This entry collects work function, density of states near the Fermi level and mean nearest-neighbour distance for 8 films with (110) faces. The values come from PBEsol calculations carried out in VASP 6.6.1.

```
crystal,crystal structure,film,work function (eV),DOS within 0.2 eV of the Fermi level (states/eV per atom),mean nearest-neighbour distance (Å)
PdRh(110),P4/mmm,9.6 Å,5.2,1.82,2.650
Cr4AlSi(110),–,"8 Å, Si at the surface",4.8,0.85,2.341
Al5CoNi4(110),P4/mmm,4.0 Å,4.8,0.85,2.456
AlSb(110),–,"8 Å, Sb at the surface",4.9,0.40,2.740
Mg4Ni3(110),C2/m,11.4 Å,3.6,0.66,2.475
LiPd2Bi(110),P4/mmm,7.2 Å,4.3,0.55,2.711
TaC(110),zinc blende,8.5 Å,4.2,0.35,2.033
ZrHfN2(110),P4/mmm,11.3 Å,2.4,0.31,2.216
```

- The largest work function here belongs to PdRh(110) (5.2 eV), and the smallest to ZrHfN2(110) (2.4 eV).
- Where the work function is larger, the density of states near the Fermi level is usually higher too, although the relation is not strict.
- Compare AlSb(110) and Mg4Ni3(110): the work function is larger for AlSb(110) (4.9 eV as opposed to 3.6 eV), yet the density of states near the Fermi level of AlSb(110) is lower, at 0.40 states/eV per atom against 0.66 states/eV per atom.
- Among the 3 crystals that contain aluminium, the work function averages 4.8 eV. Among the remaining crystals it averages 3.9 eV.